### A table of basal-plane thermal expansion coefficient at 300 K, Grüneisen parameter, entropy at 298 K and basal-plane lattice thermal conductivity at 300 K for crystals of space group P6_3/mmc

For 8 crystals of space group P6_3/mmc, we calculate the basal-plane thermal expansion coefficient at 300 K, Grüneisen parameter, entropy at 298 K and basal-plane lattice thermal conductivity at 300 K with PBEsol, running the calculations in Quantum ESPRESSO, and collect the results in the table below.

| crystal | basal-plane thermal expansion coefficient at 300 K (×10⁻⁶/K) | Grüneisen parameter at 300 K | entropy at 298 K (J/(K·mol of atoms)) | basal-plane lattice thermal conductivity at 300 K (W/(m K)) |
|---|---|---|---|---|
| LiO | 27 | 1.50 | 15.2 | 6.25 |
| NaNbO2 | 7 | 1.47 | 17.0 | 41.60 |
| Si | 2 | 0.35 | 19.8 | 105.25 |
| GaCuO2 | 9 | 1.09 | 21.0 | 20.26 |
| ScAgO2 | 10 | 1.03 | 23.9 | 16.61 |
| NaNbS2 | 8 | 1.31 | 24.1 | 18.66 |
| ScAuO2 | 9 | 0.83 | 25.1 | 9.71 |
| NaNbSe2 | 9 | 1.31 | 30.9 | 11.11 |

Crystals with a larger basal-plane thermal expansion coefficient at 300 K mostly have a lower basal-plane lattice thermal conductivity at 300 K. The trend does not hold for ScAgO2 and ScAuO2. The basal-plane thermal expansion coefficient at 300 K of ScAgO2 (10 ×10⁻⁶/K) exceeds that of ScAuO2 (9 ×10⁻⁶/K), while the basal-plane lattice thermal conductivity at 300 K of ScAgO2 (16.61 W/(m K)) is higher than the 9.71 W/(m K) of ScAuO2. Each step down the group brings a smaller value of the basal-plane lattice thermal conductivity at 300 K: NaNbO2 41.60 W/(m K), NaNbS2 18.66 W/(m K), NaNbSe2 11.11 W/(m K).